## Computed formation energy, bulk modulus and volume per atom across crystals that contain carbon

In the following table, 18 crystals that contain carbon are compared by their formation energy, bulk modulus and volume per atom, each value calculated with SevenNet-0 in SevenNet 0.13.0. Calculations of this kind do not show whether all of these crystals can be made, and some of them exist only on paper.

| crystal | formation energy (eV/atom) | bulk modulus (GPa) | volume per atom (Å³) |
|---|---|---|---|
| Ge3SnPb3C (Cm) | 0.5632 | 45.5 | 28.9 |
| Sr6TeCN2 (P4/mmm) | −0.3652 | 40.6 | 26.5 |
| Si5Sn2C (Cmm2) | 0.3117 | 79.2 | 20.5 |
| HfTiPC (P4/mmm) | −0.7705 | 192.5 | 14.6 |
| Ti4V2CN (P-3m1) | −0.6112 | 154.5 | 13.3 |
| Ti4Ru2CN (P-3m1) | −0.9330 | 252.8 | 12.9 |
| Zr2CO (Imma) | −1.7139 | 220.7 | 12.7 |
| Zr3CN2 (P-3m1) | −1.4615 | 236.9 | 12.6 |
| Hf4NbC5 (R-3m) | −0.9229 | 262.3 | 12.3 |
| GeC (zinc blende) | 0.4027 | 166.2 | 12.2 |
| Zr2Cr2SiC3 (P3m1) | −0.3822 | 216.9 | 12.1 |
| TaAl4C4 (P-3m1) | −0.2430 | 179.0 | 11.6 |
| Nb4Cr4CN3 (Amm2) | −0.6880 | 275.5 | 11.4 |
| TiNbCr2C2 (P4mm) | −0.4907 | 266.8 | 11.0 |
| WSiC2 (Pmc2_1) | 0.1120 | 212.6 | 10.9 |
| Ti5SnC6 (C2/m) | −0.5262 | 235.1 | 10.8 |
| TaCrC2 (R-3m) | −0.2244 | 254.1 | 10.0 |
| VWC2 (P-6m2) | −0.2661 | 310.1 | 9.9 |

With 310.1 GPa, VWC2 shows the highest bulk modulus of the set, whereas Sr6TeCN2, at 40.6 GPa, shows the lowest bulk modulus. A tendency can be seen for the volume per atom to be smaller in crystals whose bulk modulus is higher. An exception to the tendency is found in Ti4Ru2CN and TaAl4C4, where the bulk modulus is higher for Ti4Ru2CN (252.8 GPa versus 179.0 GPa) while the volume per atom of Ti4Ru2CN is larger (12.9 Å³ versus 11.6 Å³).